### Table of minimum direct gap, electron affinity and surface energy for films with (10-10) faces

The following data cover 19 films with (10-10) faces. For each, the table gives the minimum direct gap, electron affinity and surface energy, calculated with PBE in Quantum ESPRESSO 7.5.

\begin{tabular}{lrrrrr}
\hline
crystal & crystal structure & film & minimum direct gap (eV) & electron affinity (eV) & surface energy (J/m²) \\
\hline
Zn3Si2GeN6(10-10) & P31m & 4.7 Å & 1.014 & 4.6 & 1.30 \\
Al3In3Sb2AsP3(10-10) & P31m & 6.3 Å & 0.954 & 4.5 & 0.38 \\
BP(10-10) & wurtzite & 11.1 Å & 1.521 & 4.5 & 1.47 \\
TiTl2As2S6(10-10) & P-3 & 17.2 Å & 1.152 & 4.3 & 0.25 \\
HgTe(10-10) & P3\_121 & 5.5 Å & 0.370 & 4.1 & 0.26 \\
ZnSe(10-10) & wurtzite & 10.5 Å & 1.644 & 4.0 & 0.28 \\
Li3Al2GaO6(10-10) & P31m & 13.9 Å & 1.829 & 4.0 & 0.97 \\
AlGa5N6(10-10) & P31m & 9.6 Å & 1.911 & 4.0 & 1.65 \\
MgS(10-10) & P6\_3mc & 10.5 Å & 0.346 & 4.0 & 0.86 \\
GaP(10-10) & wurtzite & 10.1 Å & 1.526 & 3.8 & 0.64 \\
MgTe(10-10) & wurtzite & 8.0 Å & 2.491 & 3.3 & 0.28 \\
ScAlN2(10-10) & R-3m & 4.4 Å & 0.159 & 3.3 & 2.53 \\
K2PtF6(10-10) & P-3m1 & 5.1 Å & 2.420 & 3.1 & 0.19 \\
Sc2AlN3(10-10) & P-3m1 & 5.4 Å & 1.891 & 3.1 & 2.38 \\
BN(10-10) & wurtzite & 13.3 Å & 4.653 & 2.6 & 1.97 \\
MgO(10-10) & P6\_3/mmc & 18.3 Å & 3.101 & 2.2 & 1.07 \\
LuF3(10-10) & P-3m1 & 6.7 Å & 7.184 & 2.0 & 0.27 \\
Rb2SnF6(10-10) & P-3m1 & 5.4 Å & 5.337 & 1.8 & 0.17 \\
K2Si2Pb2O7(10-10) & P-3 & 9.9 Å & 3.302 & 1.4 & 0.40 \\
\hline
\end{tabular}

The minimum direct gap ranges from 0.159 eV for ScAlN2(10-10) to 7.184 eV for LuF3(10-10). Broadly, the minimum direct gap moves against the electron affinity: a larger electron affinity mostly goes with a smaller minimum direct gap. BP(10-10) and ScAlN2(10-10) show an exception. The electron affinity is larger for BP(10-10) (4.5 eV, against 3.3 eV for ScAlN2(10-10)), yet the minimum direct gap of BP(10-10) is larger: 1.521 eV against 0.159 eV. A mean minimum direct gap of 4.980 eV is found for the 3 crystals that contain fluorine, against 1.742 eV for all other crystals in the table.